The following table summarises calculated change in volume per atom, distance to the site's neighbours and maximum gap near the Fermi level for 7 point defects in crystals that contain lithium, obtained with r2SCAN in VASP 6.6.1.

| crystal | crystal structure | defect | change in volume (%) | mean distance to neighbours (Å) | max. gap near the Fermi level (eV) |
|---|---|---|---|---|---|
| Li2SiO3 | Cmc2_1 | Ge-doped, cell of 36 atoms | 1.4 | 1.7605 | 5.536 |
| LiNbO3 | R3c | 25% Si | -0.2 | 1.8055 | 3.232 |
| LiIO3 | P6_3 | Sn-doped, cell of 30 atoms | -9.5 | 2.0310 | 2.922 |
| Li3ClO | Pm-3m | F-doped, cell of 40 atoms | 2.8 | 2.0399 | 5.468 |
| LiGaSe2 | I-42d | Ag-doped, cell of 32 atoms | 0.8 | 2.6313 | 2.327 |
| Li2S | antifluorite | Cd-doped, cell of 48 atoms | 2.9 | 2.7208 | 3.085 |
| Li2Mg2BiAs | P-4m2 | In-doped, cell of 24 atoms | 2.1 | 3.1088 | 0.256 |

Of the crystals listed, In-doped Li2Mg2BiAs has the largest distance to the site's neighbours (3.1088 Å), while the smallest distance to the site's neighbours belongs to Ge-doped Li2SiO3 (1.7605 Å). The distance to the site's neighbours and the maximum gap near the Fermi level broadly move in opposite directions. Where the distance to the site's neighbours is larger, the maximum gap near the Fermi level is usually smaller. Comparing F-doped Li3ClO with LiNbO3 with 25% Si shows a departure from the tendency: F-doped Li3ClO has the larger distance to the site's neighbours (2.0399 Å versus 1.8055 Å) but the larger maximum gap near the Fermi level (5.468 eV versus 3.232 eV). Taking the 4 crystals that contain oxygen as one group, their mean distance to the site's neighbours comes to 1.9092 Å, against 2.8203 Å for all other crystals in the table. Comparing Sn-doped LiIO3 with F-doped Li3ClO is instructive here: their distance to the site's neighbours differs only slightly, 2.0310 Å against 2.0399 Å, while their maximum gap near the Fermi level is clearly different, 2.922 eV against 5.468 eV.